### Results: minimum optical phonon frequency and density of crystals of two elements

In the table, 16 crystals of two elements are listed together with their minimum optical phonon frequency and density, obtained from r2SCAN calculations performed in the unnamed plane-wave code.

| crystal | structure | min. optical phonon at Γ (cm⁻¹) | density (g/cm³) |
|---|---|---|---|
| CO2 | P3_221 | 210.1 | 3.4 |
| Ca3In2 | P4/mbm | 66.4 | 3.7 |
| SnP3 | R-3m | 77.3 | 4.1 |
| Al5Ag | P2/m | 81.7 | 4.1 |
| MgZn | WC type | 140.5 | 4.1 |
| Si3Sb4 | P6_3/m | -118.1 | 4.2 |
| LiGa2 | fluorite | 105.3 | 4.7 |
| Ga2Te3 | Imm2 | 33.1 | 5.4 |
| Sn3N4 | Fd-3m | 106.2 | 7.4 |
| HfSe2 | Pca2_1 | 60.9 | 8.1 |
| LiHf2 | I4/mmm | 130.4 | 9.6 |
| NbMo3 | Cmmm | 107.4 | 9.8 |
| MoPb2 | P6_222 | 46.4 | 12.8 |
| NbW3 | Cu3Au type | 101.0 | 15.9 |
| InPt3 | Cu3Au type | 98.7 | 18.0 |
| Ta2Re3 | R-3m | 143.7 | 19.2 |

No tendency linking the minimum optical phonon frequency to the density could be identified from these data. The lowest density was calculated for CO2, 3.4 g/cm³, whereas Ta2Re3 reaches the highest density in the set, 19.2 g/cm³. Negative frequencies in the table below stand for imaginary phonon modes. A structure with such modes is not stable in the form in which it was computed.